**Results for crystals of space group P2/m that contain arsenic: lattice parameter a, lattice parameter b and maximum zone-centre phonon frequency without LO shift**

The table below lists the lattice parameter a, lattice parameter b and maximum zone-centre phonon frequency without LO shift of 6 crystals of space group P2/m that contain arsenic, all of which were calculated with PET-OMAD-S in UPET.

| crystal | a (Å) | b (Å) | max. phonon at Γ, no LO shift (cm⁻¹) |
|---|---|---|---|
| BaCaMg4As4 | 7.3794 | 4.40 | 297.05 |
| Y4Sb2AsP | 7.1704 | 4.14 | 255.71 |
| Lu4Sb2AsP | 6.8675 | 3.96 | 237.21 |
| CaMgZn4As4 | 6.7967 | 4.08 | 237.41 |
| Sc4Sb2AsP | 6.7229 | 3.88 | 297.64 |
| Ti4Sb2AsP | 6.3306 | 3.63 | 415.22 |

Of all the entries, BaCaMg4As4 shows the largest lattice parameter a, namely 7.3794 Å, and Ti4Sb2AsP the smallest, namely 6.3306 Å. In most cases, the crystals whose lattice parameter a is larger are also those whose lattice parameter b is larger. Against this trend, Lu4Sb2AsP combines a larger lattice parameter a than CaMgZn4As4 (6.8675 Å versus 6.7967 Å) with a lattice parameter b that is smaller (3.96 Å versus 4.08 Å).